### Table of band gap, density and mean nearest-neighbour distance for crystals of three elements

For 11 crystals of three elements we calculated the band gap, density and mean nearest-neighbour distance with LDA in CP2K, and the results are gathered in the table below.

```
crystal                     band gap (eV)  density (g/cm³)  mean nearest-neighbour distance (Å)
RbCaBr3 (cubic perovskite)          3.893             3.59                                2.994
GeBi2Se4 (R3m)                      0.148             7.29                                2.799
CaAgAs (P-62m)                      0.000             6.16                                2.767
Al3InAs4 (R3m)                      1.004             4.36                                2.453
Co2NiTe4 (spinel)                   0.000             8.05                                2.443
ScBSb2 (P3m1)                       0.000             5.66                                2.382
MoAsF (R3m)                         1.153             6.85                                2.275
Zn2Cd3O5 (I4/mmm)                   0.000             7.87                                2.108
ScInO3 (P6_3/mmc)                   2.409             5.54                                2.063
MgTiO3 (R-3)                        3.646             3.99                                1.889
YVO4 (I4_1/amd)                     2.849             4.43                                1.792
```

Looking at the density, the values span from 3.59 g/cm³ for RbCaBr3 to 8.05 g/cm³ for Co2NiTe4. There is a general tendency for the band gap to be smaller in crystals whose density is higher, with some exceptions. GeBi2Se4 and ScBSb2 break the pattern: GeBi2Se4 has the higher density of the two (7.29 g/cm³ versus 5.66 g/cm³), and still its band gap (0.148 eV) is larger than that of ScBSb2 (0.000 eV). Likewise, ScInO3 has a higher density than Al3InAs4, with 5.54 g/cm³ against 4.36 g/cm³, and still its band gap of 2.409 eV is larger than the 1.004 eV found for Al3InAs4. Although the density of Al3InAs4 (4.36 g/cm³) is almost equal to that of YVO4 (4.43 g/cm³), the two crystals differ markedly in band gap: 1.004 eV against 2.849 eV. It is worth remembering that LDA usually gives band gaps smaller than those found in measurements. With LDA, calculated volumes tend to come out slightly smaller than measured ones, which makes the densities slightly too high.